## Volume per atom, density, formation energy and density of states near the Fermi level of crystals that contain tantalum

In the table, 13 crystals that contain tantalum are given with their volume per atom, density, formation energy and density of states near the Fermi level, which were obtained from PBEsol calculations in Quantum ESPRESSO.

```json
[
  {"crystal": "TaW2", "structure": "CdI2 type", "volume per atom (Å³)": 16.2, "density (g/cm³)": 18.8, "formation energy (eV/atom)": -0.088, "DOS within 0.2 eV of the Fermi level (states/eV per atom)": 0.424},
  {"crystal": "Ta2Nb2CrN5", "structure": "P-6m2", "volume per atom (Å³)": 10.2, "density (g/cm³)": 10.9, "formation energy (eV/atom)": -1.163, "DOS within 0.2 eV of the Fermi level (states/eV per atom)": 0.297},
  {"crystal": "TaPt6SiGe", "structure": "P-6", "volume per atom (Å³)": 15.4, "density (g/cm³)": 17.4, "formation energy (eV/atom)": -0.448, "DOS within 0.2 eV of the Fermi level (states/eV per atom)": 0.327},
  {"crystal": "TaNbCN", "structure": "R-3m", "volume per atom (Å³)": 10.8, "density (g/cm³)": 11.5, "formation energy (eV/atom)": -0.946, "DOS within 0.2 eV of the Fermi level (states/eV per atom)": 0.288},
  {"crystal": "Ta3Nb3Sn2", "structure": "Pmm2", "volume per atom (Å³)": 18.2, "density (g/cm³)": 12.1, "formation energy (eV/atom)": -0.154, "DOS within 0.2 eV of the Fermi level (states/eV per atom)": 1.168},
  {"crystal": "Zr2TiTaN4", "structure": "P4/mmm", "volume per atom (Å³)": 10.9, "density (g/cm³)": 8.9, "formation energy (eV/atom)": -1.715, "DOS within 0.2 eV of the Fermi level (states/eV per atom)": 0.377},
  {"crystal": "Ta2WSi6", "structure": "C222", "volume per atom (Å³)": 14.0, "density (g/cm³)": 9.4, "formation energy (eV/atom)": -0.509, "DOS within 0.2 eV of the Fermi level (states/eV per atom)": 0.288},
  {"crystal": "Ta3Nb2N5", "structure": "Cm", "volume per atom (Å³)": 10.6, "density (g/cm³)": 12.5, "formation energy (eV/atom)": -1.370, "DOS within 0.2 eV of the Fermi level (states/eV per atom)": 0.061},
  {"crystal": "TaNb4N5", "structure": "P-6m2", "volume per atom (Å³)": 10.7, "density (g/cm³)": 9.7, "formation energy (eV/atom)": -1.375, "DOS within 0.2 eV of the Fermi level (states/eV per atom)": 0.099},
  {"crystal": "Zr2TaNb2N5", "structure": "R3m", "volume per atom (Å³)": 11.0, "density (g/cm³)": 9.4, "formation energy (eV/atom)": -1.501, "DOS within 0.2 eV of the Fermi level (states/eV per atom)": 0.402},
  {"crystal": "HfTa2WC4", "structure": "R3m", "volume per atom (Å³)": 11.0, "density (g/cm³)": 14.5, "formation energy (eV/atom)": -0.586, "DOS within 0.2 eV of the Fermi level (states/eV per atom)": 0.298},
  {"crystal": "Ti2TaMoSi4", "structure": "Pmm2", "volume per atom (Å³)": 14.7, "density (g/cm³)": 6.9, "formation energy (eV/atom)": -0.459, "DOS within 0.2 eV of the Fermi level (states/eV per atom)": 0.424},
  {"crystal": "ZrTa3C4", "structure": "Pm-3m", "volume per atom (Å³)": 11.3, "density (g/cm³)": 12.5, "formation energy (eV/atom)": -0.755, "DOS within 0.2 eV of the Fermi level (states/eV per atom)": 0.285}
]
```

The density of states near the Fermi level of Ta3Nb3Sn2, 1.168 states/eV per atom, is the highest value in the table. At the other end, 0.061 states/eV per atom is obtained for Ta3Nb2N5. When the crystals are compared by density of states near the Fermi level, those with the higher values are mostly found to have a larger volume per atom too. An exception is found for Zr2TiTaN4 and Ta2WSi6: the density of states near the Fermi level of Zr2TiTaN4 is higher (0.377 states/eV per atom against 0.288 states/eV per atom), yet its volume per atom is smaller (10.9 Å³ against 14.0 Å³).